For 9 lead-doped crystals we list here the distance to the site's neighbours, change in volume per atom and substitution energy, which were obtained from calculations with PBEsol, carried out in VASP.

| crystal | crystal structure | defect | mean distance to neighbours (Å) | change in volume (%) | substitution energy (eV) |
|---|---|---|---|---|---|
| Al2GaIn2N5 | R3m | Pb-doped, cell of 30 atoms | 2.22 | 1.5 | 2.4 |
| Li2O | antifluorite | Pb-doped, cell of 24 atoms | 2.34 | 17.7 | 6.7 |
| ScInN2 | R-3m | Pb-doped, cell of 28 atoms | 2.39 | 3.0 | 6.8 |
| Hf2Nb2CN3 | Pm | Pb-doped, cell of 32 atoms | 2.40 | 3.4 | 6.7 |
| VOF | R-3m | Pb-doped, cell of 24 atoms | 2.48 | 17.2 | 2.4 |
| LaCrO3 | R-3c | Pb-doped, cell of 40 atoms | 2.70 | -0.3 | 6.0 |
| In3Bi3S8 | R-3m | Pb-doped, cell of 28 atoms | 2.93 | 1.2 | -0.2 |
| InAgSe2 | R-3m | Pb-doped, cell of 28 atoms | 2.98 | 1.2 | 0.1 |
| Au5Sn | R32 | Pb-doped, cell of 24 atoms | 2.99 | 1.0 | 0.6 |

A tendency can be seen between the two properties, in that a larger distance to the site's neighbours usually comes with a smaller change in volume per atom. A departure from this tendency is seen for Pb-doped VOF and Pb-doped Al2GaIn2N5. Of the two, Pb-doped VOF has the larger distance to the site's neighbours, 2.48 Å compared with 2.22 Å, whereas its change in volume per atom, 17.2 %, is larger than the 1.5 % of Pb-doped Al2GaIn2N5. The comparison of Pb-doped InAgSe2 with Pb-doped LaCrO3 also runs against the trend. With a distance to the site's neighbours of 2.98 Å, Pb-doped InAgSe2 exceeds the 2.70 Å of Pb-doped LaCrO3 and thus has the larger distance to the site's neighbours, but its change in volume per atom (1.2 %) is larger than the value of -0.3 % obtained for Pb-doped LaCrO3. The changes in volume per atom range from -0.3 % for Pb-doped LaCrO3 up to 17.7 % for Pb-doped Li2O. The 3 crystals that contain oxygen have a mean change in volume per atom of 11.5 %, whereas the others average 1.9 %. Throughout, the defects carry no charge, and their energies are referred to the pure elements as the source and sink of atoms.